Computed change in volume per atom and distance to the site's neighbours of point defects in crystals that contain silicon

The change in volume per atom and distance to the site's neighbours of 13 point defects in crystals that contain silicon were calculated with PET-OMat-S+D3(BJ) in UPET 0.3.1 and are gathered in the table that follows.

<table>
<tr><th>crystal</th><th>crystal structure</th><th>defect</th><th>change in volume (%)</th><th>mean distance to neighbours (Å)</th></tr>
<tr><td>Si3Ge3N8</td><td>Pm</td><td>Ce-doped, cell of 28 atoms</td><td>6.067</td><td>2.147</td></tr>
<tr><td>SnSiO4</td><td>P2_1</td><td>12.5% F</td><td>10.488</td><td>1.789</td></tr>
<tr><td>SiGeN2O</td><td>P2_1</td><td>12.5% S</td><td>4.147</td><td>2.298</td></tr>
<tr><td>ZnAg2SiO4</td><td>Pc</td><td>S-doped, cell of 32 atoms</td><td>2.599</td><td>2.147</td></tr>
<tr><td>Si3N4</td><td>Fd-3m</td><td>16.7% Ce</td><td>17.060</td><td>2.070</td></tr>
<tr><td>CoSi</td><td>P2_13</td><td>Ge-doped, cell of 32 atoms</td><td>0.887</td><td>2.547</td></tr>
<tr><td>FeSi</td><td>P2_13</td><td>25% Mn</td><td>0.934</td><td>2.525</td></tr>
<tr><td>CaSiO3</td><td>cubic perovskite</td><td>Se-doped, cell of 40 atoms</td><td>6.273</td><td>2.178</td></tr>
<tr><td>SiSe2</td><td>Ibam</td><td>As-doped, cell of 36 atoms</td><td>-0.776</td><td>2.345</td></tr>
<tr><td>SiPbAs2</td><td>R3m</td><td>Al-doped, −1.5% biaxial strain in the (0001) plane, cell of 28 atoms</td><td>-0.339</td><td>2.498</td></tr>
<tr><td>CdCuAgSiTe4</td><td>I-4</td><td>Bi-doped, cell of 40 atoms</td><td>2.391</td><td>2.981</td></tr>
<tr><td>SiC</td><td>P6_3mc</td><td>6.25% Ag</td><td>2.349</td><td>2.126</td></tr>
<tr><td>SiO2</td><td>P4_12_12</td><td>12.5% F</td><td>14.347</td><td>2.094</td></tr>
</table>

The largest change in volume per atom in the set belongs to Si3N4 with 16.7% Ce (17.060 %), and the smallest belongs to As-doped SiSe2 (-0.776 %). Crystals with a larger distance to the site's neighbours tend to have a smaller change in volume per atom, though the trend is not strict. Among the crystals that break the pattern are Bi-doped CdCuAgSiTe4 and As-doped SiSe2, where a larger distance to the site's neighbours for Bi-doped CdCuAgSiTe4 (2.981 Å against 2.345 Å) goes with a larger change in volume per atom (2.391 % against -0.776 %). Another departure from the trend appears with SiGeN2O with 12.5% S and SiC with 6.25% Ag. Although the distance to the site's neighbours of SiGeN2O with 12.5% S is larger (2.298 Å compared with 2.126 Å for SiC with 6.25% Ag), its change in volume per atom (4.147 %) is larger than that of SiC with 6.25% Ag (2.349 %).